**Calculated Young's modulus, Poisson's ratio and basal-plane thermal expansion coefficient at 300 K for crystals that contain strontium**

The table lists 10 crystals that contain strontium with their Young's modulus, Poisson's ratio and basal-plane thermal expansion coefficient at 300 K, calculated with PET-OMAD-S in UPET.

```
crystal    structure  Young's modulus (GPa)  Poisson's ratio  basal-plane thermal expansion coefficient at 300 K (×10⁻⁶/K)
Sr2PI           R-3m                     45            0.243                                                         12.52
SrCu2Se2      I4/mmm                     64            0.328                                                         23.35
BaSrCu4O4      I-4m2                     66            0.354                                                         57.51
SrGe2      CdI2 type                     66            0.266                                                         39.59
SrClF         P4/nmm                     67            0.289                                                         31.41
SrAuSb      P6_3/mmc                     77            0.258                                                         13.64
SrMg2As2       P-3m1                     85            0.202                                                         11.61
SrZn5         P6/mmm                     87            0.271                                                         26.24
SrAlSiH         P3m1                     96            0.192                                                          6.05
SrZn2N2        P-3m1                    201            0.222                                                          9.57
```

The basal-plane thermal expansion coefficient at 300 K and the Poisson's ratio tend to rise together: a larger basal-plane thermal expansion coefficient at 300 K usually means a higher Poisson's ratio. For SrGe2 and SrCu2Se2, the basal-plane thermal expansion coefficient at 300 K is 39.59 ×10⁻⁶/K and 23.35 ×10⁻⁶/K, and the Poisson's ratio is 0.266 and 0.328. Here the crystal with the larger basal-plane thermal expansion coefficient at 300 K has the lower Poisson's ratio, against the tendency. The Poisson's ratio ranges from 0.192 for SrAlSiH to 0.354 for BaSrCu4O4.